**Gap between filled and empty levels and maximum atomic spin moment of point defects in crystals that contain chlorine, computed values**

The table below lists the gap between filled and empty levels and maximum atomic spin moment of 6 point defects in crystals that contain chlorine, all calculated with MS2 in VASP. Before these calculations, all structures were relaxed with PBEsol.

| crystal | crystal structure | defect | gap between filled and empty levels (eV) | max. spin moment of an atom (μB) |
|---|---|---|---|---|
| CsICl2 | R-3m | Se-doped, cell of 32 atoms | 0.000 | 0.446 |
| LiBiCl6 | R-3 | Zn-doped, cell of 32 atoms | 0.000 | 0.044 |
| Rb2CdCl4 | I4/mmm | Cd vacancy, cell of 34 atoms | 0.000 | 0.219 |
| CaH2CClO3 | C2/m | Li interstitial, cell of 33 atoms | 0.426 | 0.167 |
| Cs6BrCl5 | Cmmm | Cl vacancy (site 2 of 3), cell of 23 atoms | 0.609 | 0.013 |
| LaB2ClO4 | P-1 | N-doped, cell of 32 atoms | 1.415 | 0.569 |

Within this set, knowing the gap between filled and empty levels of a crystal says little about its maximum atomic spin moment. The maximum atomic spin moment is largest for N-doped LaB2ClO4, at 0.569 μB, and smallest for the Cl vacancy in Cs6BrCl5, at 0.013 μB.